**Table of band gaps for crystals that contain oxygen**

We calculate the band gaps of 8 crystals that contain oxygen with PBE, using CP2K, and collect the results in the table below. A separate rev-vdW-DF2 relaxation fixed the crystal structures before this step. You do not need a calculation for the mean atomic mass, since the formula already gives it.

| crystal | structure | mean atomic mass (u) | band gap (eV) |
|---|---|---|---|
| Mn2GePbO6 | P4mm | 48.6 | 0.00 |
| PtGeO2 | P4mm | 74.9 | 0.61 |
| CdMoTeO6 | P-42_1m | 48.0 | 3.00 |
| PtSO | P3m1 | 81.0 | 0.62 |
| ZnSnPb2O5 | P3m1 | 75.4 | 0.00 |
| Al2Ge2O5 | P-3m1 | 31.0 | 0.00 |
| WBr2O2 | Pmma | 75.1 | 0.66 |
| PtO2 | P-3m1 | 75.7 | 1.26 |

The 3 crystals that contain germanium have a mean band gap of 0.20 eV. The others average 1.11 eV. The band gap and the mean atomic mass show no clear relation in this table.

Whether all of these crystals can be made is a question these calculations do not answer. Some exist only on paper.